# Calculated gap between filled and empty levels, maximum shift of a host atom and outward shift of the neighbours of point defects in crystals that contain selenium

Listed below are the gap between filled and empty levels, maximum shift of a host atom and outward shift of the neighbours of 7 point defects in crystals that contain selenium. All values are calculated, with PBE as the method and VASP as the program.

```
crystal     crystal structure                                                       defect  gap between filled and empty levels (eV)  max. shift of a host atom (Å)  mean outward shift of neighbours (Å)
SnSe2                   Fd-3m                                 Sn vacancy, cell of 23 atoms                                     0.051                          0.904                                   0.4
Pb2TeSe                  R-3m  Te-on-Pb antisite (next to 3 Se and 3 Te), cell of 32 atoms                                     0.000                          0.312                                   0.0
ZnCd3Se2S2               P3m1  Cd-on-Se antisite (next to 1 Cd and 3 Zn), cell of 32 atoms                                     0.213                          0.234                                   0.2
Sb2TeSe2                    –           Sb vacancy (next to 6 Se), sheet, cell of 34 atoms                                     0.000                          0.150                                   0.1
Zn2SeS                    R3m                           Se-on-S antisite, cell of 28 atoms                                     1.373                          0.092                                   0.1
KAg3Se2                  C2/m                   Se vacancy (site 2 of 2), cell of 35 atoms                                     0.560                          1.065                                  -0.5
Sc4Te3Se3                   –     Te-on-Se antisite (6-fold site), sheet, cell of 20 atoms                                     0.641                          0.135                                   0.1
```

Among all entries, the outward shift of the neighbours is largest for the Sn vacancy in SnSe2, with 0.4 Å, and smallest for the Se vacancy in KAg3Se2, with -0.5 Å. The data do not show any evident connection between the maximum shift of a host atom and the outward shift of the neighbours.